Calculations with PBEsol in GPAW 26.7.0 gave the minimum direct gap and electron affinity of 6 films with (010) faces, which are listed in the table. Before these calculations, the structures were relaxed with r2SCAN.

```
crystal,crystal structure,film,minimum direct gap (eV),electron affinity (eV)
CaH2(010),Pnma,7.1 Å,3.229,1.5
MgCd2Te2Se(010),Cm,6.7 Å,1.841,3.8
HgP4(010),P2_1/c,7.8 Å,0.654,4.4
Ga6As5P(010),Cm,6.0 Å,0.652,4.8
Ta2O5(010),Cmmm,19.5 Å,1.723,4.9
Al3Ga2P5(010),Cm,5.8 Å,0.587,5.1
```

Across the table, the electron affinity ranged from 1.5 eV for CaH2(010) to 5.1 eV for Al3Ga2P5(010). In general, the electron affinity was smaller where the minimum direct gap was larger.

Against this, Ta2O5(010) had a larger minimum direct gap than HgP4(010) (1.723 eV and 0.654 eV), while its electron affinity was larger (4.9 eV and 4.4 eV). For the 3 entries that contain phosphorus, the mean electron affinity came to 4.8 eV. For the others it came to 3.4 eV.